Below are band gap and static permittivity of 17 crystals of four elements. None of the values is measured. They were computed in the unnamed code with r2SCAN.

\begin{tabular}{lrr}
\hline
crystal & band gap (eV) & static relative permittivity \\
\hline
TaCu3Se2S2 (Cmm2) & 1.9 & 6.50 \\
NaMg2AlTe4 (I-42m) & 2.9 & 7.32 \\
Al3GaTe2S4 (Cm) & 2.3 & 7.66 \\
TiGe3N4O2 (P1) & 3.3 & 7.98 \\
Zn3Be3TeSe5 (Cm) & 2.5 & 8.99 \\
Zn4Si3GeN8 (P1) & 3.2 & 9.20 \\
Mg2GeSnN4 (Pc) & 2.3 & 9.23 \\
Zn2Si2AsP3 (C2) & 1.5 & 11.56 \\
ZnCd2C3N6 (C2/m) & 2.7 & 13.23 \\
La2HSe2F (P-6m2) & 2.2 & 16.34 \\
NaLi3Nb4O12 (C2) & 4.4 & 19.76 \\
YInCO (P6\_3mc) & 1.4 & 19.96 \\
Sc2TaNbO8 (P2) & 4.2 & 23.67 \\
TaNbV2O10 (Pm) & 2.1 & 40.79 \\
YSc4InN6 (Cm) & 1.0 & 51.55 \\
ZrTi2Pb3O9 (Pmm2) & 2.5 & 83.52 \\
Sr2ScNbO6 (Fm-3m) & 3.3 & 119.11 \\
\hline
\end{tabular}

At the top of the static permittivity range is Sr2ScNbO6, with 119.11. At the bottom is TaCu3Se2S2, with 6.50. No clear trend links the band gap to the static permittivity here. The 3 crystals that contain scandium have a mean static permittivity of 64.78. The others average 18.72.